Calculated lattice parameter a, net spin moment per atom and formation energy for crystals of space group Fm-3m that contain boron

For 8 crystals of space group Fm-3m that contain boron I computed the lattice parameter a, net spin moment per atom and formation energy using PBE as implemented in VASP. The values are collected below. The column with mean atomic mass is taken from the formula, not from any calculation.

```
crystal        a (Å)  net moment per atom (μB)  mean atomic mass (u)  formation energy (eV/atom)
Mn21Al2B6     10.578                       0.7                  43.9                       −0.21
ZnFe12Co10B6  10.524                       1.3                  47.9                       −0.16
V3Co20B6      10.398                       0.4                  48.1                       −0.28
Ga2Ni21B6     10.457                       0.0                  49.5                       −0.30
Nb3Fe20B6     10.701                       1.1                  50.4                       −0.26
Cd2Co21B6     10.586                       0.8                  52.7                       −0.09
Hf3Ni20B6     10.647                       0.0                  61.2                       −0.45
Co20W3B6      10.478                       0.4                  61.9                       −0.23
```

In this set the formation energy is lowest for Hf3Ni20B6 (−0.45 eV/atom) and highest for Cd2Co21B6 (−0.09 eV/atom). On the whole, the formation energy is higher where the net spin moment per atom is larger. Nb3Fe20B6 does not fit this: its net spin moment per atom is larger than that of Mn21Al2B6 (1.1 μB against 0.7 μB), yet its formation energy is lower (−0.26 eV/atom against −0.21 eV/atom). Averaged over the 4 crystals that contain cobalt, the formation energy is −0.19 eV/atom. For the rest it is −0.30 eV/atom.